## Values of effective hole mass, effective electron mass and minimum direct gap for crystals of two elements

We calculated the effective hole mass, effective electron mass and minimum direct gap of 13 crystals of two elements with PBE, using Elk, and collected the results in this table. All geometries were relaxed with PBEsol first, and the values here were calculated on those.

| crystal | hole mass (mₑ) | electron mass (mₑ) | minimum direct gap (eV) |
|---|---|---|---|
| CdSe (wurtzite) | 0.196 | 0.07 | 0.7 |
| Cs3Bi (Fm-3m) | 0.649 | 0.13 | 0.9 |
| GaN (wurtzite) | 0.415 | 0.17 | 2.0 |
| MgTe (wurtzite) | 0.461 | 0.18 | 2.5 |
| Li3P (P6_3/mmc) | 0.658 | 0.29 | 2.1 |
| AlAs (zinc blende) | 0.239 | 0.32 | 2.0 |
| Mg3P2 (P-3m1) | 0.304 | 0.34 | 1.8 |
| Li2Te (antifluorite) | 0.461 | 0.35 | 3.3 |
| RbBr (rock salt) | 1.399 | 0.37 | 4.4 |
| Li2Se (antifluorite) | 0.574 | 0.37 | 3.5 |
| Li3P (Fm-3m) | 0.415 | 0.45 | 3.4 |
| SrF2 (fluorite) | 2.172 | 0.51 | 7.2 |
| HfO2 (fluorite) | 0.716 | 0.82 | 3.8 |

The largest minimum direct gap in the table belongs to SrF2, at 7.2 eV, and the smallest minimum direct gap belongs to CdSe, at 0.7 eV. The minimum direct gap and the effective electron mass mostly move together, so a larger minimum direct gap usually means a larger effective electron mass. MgTe doesn't follow this tendency: its minimum direct gap is larger than that of Mg3P2 (2.5 eV against 1.8 eV), yet its effective electron mass is smaller (0.18 mₑ against 0.34 mₑ).